### Results for crystals of four elements: shear modulus and transverse speed of sound

Calculated with SevenNet-l3i5 in SevenNet, the shear modulus and transverse speed of sound of 11 crystals of four elements are collected in the table below.

| crystal | structure | shear modulus (GPa) | transverse speed of sound (km/s) |
|---|---|---|---|
| HfMoCN | P4/mmm | 106.9 | 3.12 |
| Nb2WCN2 | Pm | 76.5 | 2.80 |
| VGaSi2O8 | I-4m2 | 72.7 | 4.11 |
| TiAl2Mo3C2 | P3m1 | 64.1 | 3.19 |
| BaZr2PbO6 | Pmm2 | 62.1 | 3.04 |
| Lu2CdSiO6 | R-3 | 56.0 | 2.62 |
| ScTaPb2S6 | C2/m | 21.4 | 1.89 |
| GaCuHg2S4 | Ama2 | 19.8 | 1.81 |
| Cs2HgPbF6 | P4/mmm | 16.7 | 1.68 |
| Hg5TeSe2S2 | Imm2 | 12.6 | 1.30 |
| Cs4NbAlBr12 | R-3m | 3.0 | 0.90 |

Of all entries, VGaSi2O8 reaches the highest transverse speed of sound (4.11 km/s) and Cs4NbAlBr12 the lowest (0.90 km/s). Where the transverse speed of sound is higher, the shear modulus is usually higher too. The tendency fails for VGaSi2O8 and HfMoCN. Although VGaSi2O8 has the higher transverse speed of sound, 4.11 km/s against 3.12 km/s, its shear modulus of 72.7 GPa is lower than the 106.9 GPa of HfMoCN. TiAl2Mo3C2 and Nb2WCN2 form a further exception. The transverse speed of sound of TiAl2Mo3C2, 3.19 km/s, is higher than the 2.80 km/s of Nb2WCN2, but its shear modulus, 64.1 GPa, is lower than the 76.5 GPa of Nb2WCN2.